The table lists the Young's modulus, volume per atom and Poisson's ratio of 11 crystals of space group C222 that contain phosphorus, all calculated with PET-OMAD-S in UPET.

\begin{tabular}{lrrr}
\hline
crystal & Young's modulus (GPa) & volume per atom (Å³) & Poisson's ratio \\
\hline
Zn3CdP8 & 83.2 & 18.899 & 0.2597 \\
AlGa2In3P6 & 88.9 & 22.704 & 0.2930 \\
Al6SbAsP4 & 95.5 & 22.118 & 0.2831 \\
ZnCd3P8 & 71.3 & 20.787 & 0.2766 \\
Ga6SbAsP4 & 101.5 & 21.767 & 0.2616 \\
In4Cu2AsPSe4 & 61.1 & 24.966 & 0.3283 \\
Ga4Cu2AsPSe4 & 81.0 & 21.421 & 0.3041 \\
Sc4Cu2AsPSe4 & 23.3 & 24.409 & 0.4409 \\
Al4GaInP6 & 101.9 & 21.140 & 0.2850 \\
In6SbAsP4 & 68.2 & 27.249 & 0.3023 \\
AlIn4BBi4P2 & 50.7 & 29.261 & 0.3266 \\
\hline
\end{tabular}

The table shows a tendency for the Poisson's ratio to rise along with the volume per atom. An exception appears between AlGa2In3P6 (volume per atom 22.704 Å³, Poisson's ratio 0.2930) and Ga4Cu2AsPSe4 (volume per atom 21.421 Å³, Poisson's ratio 0.3041). The volume per atom is larger for AlGa2In3P6, but its Poisson's ratio is lower. Among the 5 crystals that contain indium, the volume per atom averages 25.064 Å³. Outside this group the average is 21.567 Å³. The volume per atom is largest for AlIn4BBi4P2 at 29.261 Å³ and smallest for Zn3CdP8 at 18.899 Å³. The series Al6SbAsP4 22.118 Å³, Ga6SbAsP4 21.767 Å³, In6SbAsP4 27.249 Å³ replaces one element by the next heavier one in its group. The volume per atom does not change in one direction.